The table lists 9 films with (001) faces with their band gap, ionisation energy and electron affinity. All values were calculated with LDA in VASP. Before these calculations, all structures had been relaxed with PBEsol.

```
crystal      crystal structure             film  band gap (eV)  ionisation energy (eV)  electron affinity (eV)
SiGeO4(001)            P-42_1m            5.6 Å          2.720                   8.350                    5.63
ZrO2(001)               P2_1/c           10.4 Å          3.464                   7.362                    3.90
ThS2(001)                 Pnma            4.3 Å          2.979                   7.010                    4.03
SrHfO3(001)               Pnma           11.5 Å          3.731                   6.130                    2.40
LiGaO2(001)           I4_1/amd            4.3 Å          0.843                   6.082                    5.24
PbI2(001)               rutile           11.8 Å          1.778                   6.041                    4.26
Si(001)                diamond  9.5 Å, H-capped          1.173                   5.189                    4.02
HfTiO4(001)               P2_1            5.0 Å          2.554                   5.012                    2.46
CaMgSi(001)               Pnma            8.2 Å          0.182                   2.864                    2.68
```

SiGeO4(001) has the highest ionisation energy in the table, 8.350 eV. CaMgSi(001) has the lowest, 2.864 eV. The table shows a trend. When the ionisation energy is higher, the band gap is mostly larger too. SrHfO3(001) and SiGeO4(001) are a counterexample. With 8.350 eV against 6.130 eV, SiGeO4(001) has the higher ionisation energy. But its band gap is smaller: 2.720 eV, against 3.731 eV for SrHfO3(001). The ionisation energy is almost equal for SrHfO3(001) (6.130 eV) and PbI2(001) (6.041 eV). The band gap is not: 3.731 eV for SrHfO3(001), 1.778 eV for PbI2(001).